For 8 crystals of space group P2, the density, minimum optical phonon frequency and lattice parameter a were calculated with PET-MAD-S 1.6+D3(BJ). The program used was UPET 0.3.1. The table below shows the results.

| crystal | density (g/cm³) | min. optical phonon at Γ (cm⁻¹) | a (Å) |
|---|---|---|---|
| GaCuW2O8 | 8.2 | 90.6 | 4.585 |
| HfSnI8 | 5.5 | 30.1 | 7.069 |
| ZrHfI8 | 5.3 | 28.6 | 7.061 |
| HfTiBr8 | 4.7 | 34.5 | 6.436 |
| Zn2AsBr | 5.2 | -33.2 | 7.037 |
| HfTiCl8 | 3.3 | 43.5 | 6.083 |
| ZrHfBr8 | 4.7 | 34.5 | 6.569 |
| HfTiI8 | 5.3 | 28.5 | 6.954 |

In general, the lattice parameter a is smaller where the minimum optical phonon frequency is higher, although there are exceptions. The tendency does not hold for HfSnI8 and Zn2AsBr. For HfSnI8, the minimum optical phonon frequency is 30.1 cm⁻¹ and the lattice parameter a is 7.069 Å. For Zn2AsBr, they are -33.2 cm⁻¹ and 7.037 Å. So HfSnI8 has the higher minimum optical phonon frequency but the larger lattice parameter a. Among these crystals, the minimum optical phonon frequency ranges from -33.2 cm⁻¹ for Zn2AsBr to 90.6 cm⁻¹ for GaCuW2O8. In the table of phonon frequencies, a negative value stands for an imaginary frequency. An imaginary frequency means that the structure is not stable in this form.